Here we collect calculated values of the mean nearest-neighbour distance, band gap and lattice parameter b for 6 crystals of space group Fmm2 that contain selenium. Every value comes from PBEsol calculations run in SIESTA 5.4.2.

```
crystal,mean nearest-neighbour distance (Å),band gap (eV),b (Å)
Li2Ga2TeSe3,2.49,0.8,8.1143
Ga2Ag2TeSe3,2.52,0.0,8.2240
Li2Ga2Te3Se,2.55,0.5,8.4607
Sc2Ag2TeSe3,2.60,1.3,8.8176
In2Ag2TeSe3,2.63,0.0,8.6804
In4Te2SeS,2.85,0.0,11.4750
```

There is a tendency, rather than a strict rule, for a larger mean nearest-neighbour distance to accompany a larger lattice parameter b. Compare In2Ag2TeSe3 with Sc2Ag2TeSe3. The mean nearest-neighbour distance is 2.63 Å for In2Ag2TeSe3 and 2.60 Å for Sc2Ag2TeSe3, so In2Ag2TeSe3 has the larger mean nearest-neighbour distance, but its lattice parameter b is smaller: 8.6804 Å against 8.8176 Å.